Computed formation energy, phonon-limited resistivity at 300 K, electron mean free path at 300 K and product of resistivity and mean free path for crystals of three elements

Runs in the unnamed code with r2SCAN gave the formation energy, phonon-limited resistivity at 300 K, electron mean free path at 300 K and product of resistivity and mean free path of the 11 crystals of three elements listed in the table.

<table>
<tr><th>crystal</th><th>formation energy (eV/atom)</th><th>resistivity from phonons at 300 K (μΩ cm)</th><th>electron mean free path at 300 K (nm)</th><th>resistivity × mean free path (×10⁻¹⁶ Ω m²)</th></tr>
<tr><td>WMoC (R3m)</td><td>−0.053</td><td>13.45</td><td>7</td><td>8.51</td></tr>
<tr><td>HfNbC2 (P4/mmm)</td><td>−0.920</td><td>23.12</td><td>5</td><td>10.15</td></tr>
<tr><td>Mg2InN (R-3m)</td><td>−0.565</td><td>30.45</td><td>6</td><td>19.44</td></tr>
<tr><td>Ta2GaC (R3m)</td><td>−0.604</td><td>16.09</td><td>9</td><td>13.09</td></tr>
<tr><td>NiIrSi2 (Pmm2)</td><td>−0.497</td><td>26.31</td><td>8</td><td>14.80</td></tr>
<tr><td>Nb3AlCu2 (P4/mmm)</td><td>−0.082</td><td>19.28</td><td>6</td><td>10.75</td></tr>
<tr><td>HfCu2Si2 (I4/mmm)</td><td>−0.395</td><td>26.54</td><td>13</td><td>26.26</td></tr>
<tr><td>TiNbC2 (R-3m)</td><td>−0.902</td><td>19.25</td><td>5</td><td>9.78</td></tr>
<tr><td>La3YO (Pm-3m)</td><td>−1.236</td><td>37.40</td><td>4</td><td>15.00</td></tr>
<tr><td>TaSiGe (F222)</td><td>−0.264</td><td>33.32</td><td>7</td><td>21.58</td></tr>
<tr><td>MgAuSn (half-Heusler)</td><td>−0.473</td><td>7.46</td><td>17</td><td>12.12</td></tr>
</table>

- The product of resistivity and mean free path ranged from 8.51 ×10⁻¹⁶ Ω m² for WMoC up to 26.26 ×10⁻¹⁶ Ω m² for HfCu2Si2.
- Crystals with a higher phonon-limited resistivity at 300 K mostly had a larger product of resistivity and mean free path as well.
- One case ran the other way: HfNbC2, with the higher phonon-limited resistivity at 300 K (23.12 μΩ cm against 16.09 μΩ cm for Ta2GaC), had a product of resistivity and mean free path of 10.15 ×10⁻¹⁶ Ω m², smaller than the 13.09 ×10⁻¹⁶ Ω m² of Ta2GaC.
- The 3 crystals that contain silicon had a mean product of resistivity and mean free path of 20.88 ×10⁻¹⁶ Ω m². The others had a mean of 12.36 ×10⁻¹⁶ Ω m².
- Similar phonon-limited resistivity at 300 K did not mean similar product of resistivity and mean free path here. For NiIrSi2 and HfCu2Si2 the phonon-limited resistivity at 300 K was 26.31 μΩ cm and 26.54 μΩ cm, while the product of resistivity and mean free path was 14.80 ×10⁻¹⁶ Ω m² and 26.26 ×10⁻¹⁶ Ω m².